**Change in volume per atom and distance to the site's neighbours for a set of point defects in crystals that contain tantalum**

Listed below are the change in volume per atom and distance to the site's neighbours of 11 point defects in crystals that contain tantalum. All values were obtained from PET-MAD-S 1.6 calculations in UPET.

```
crystal     crystal structure                      defect  change in volume (%)  mean distance to neighbours (Å)
TiTaSi4                  F222                    16.7% Nb                 0.154                             2.69
TaNb3                   Fm-3m  Zr-doped, cell of 32 atoms                 0.642                             2.93
TaVC2                    R-3m  Nb-doped, cell of 28 atoms                 0.214                             2.21
TaNbN2                   P3m1                    11.1% Mo                -0.272                             2.20
Ta2NbGe6                 C222  As-doped, cell of 36 atoms                 0.128                             2.80
TaW3Mo2                    Cm                    16.7% Zr                 0.548                             2.81
Ta2Cu3Ag                 P3m1                       25% W                -1.526                             2.80
Ba2ZrTaO6              P4/mmm  Sr-doped, cell of 30 atoms                -0.684                             2.90
TaCu3Te4                P-43m  Se-doped, cell of 32 atoms                -0.836                             2.46
Ta2VN3                    P-6                    8.33% Hf                 0.524                             2.18
ZrHf2Ta3N6               P3m1                    8.33% Nb                 0.038                             2.24
```

Zr-doped TaNb3 has the largest change in volume per atom of all entries, 0.642 %, while Ta2Cu3Ag with 25% W has the smallest change in volume per atom, -1.526 %. No clear relation between the distance to the site's neighbours and the change in volume per atom is apparent in this table. Although the distance to the site's neighbours of TaW3Mo2 with 16.7% Zr (2.81 Å) is close to that of Ta2Cu3Ag with 25% W (2.80 Å), their change in volume per atom differs markedly: 0.548 % against -1.526 %.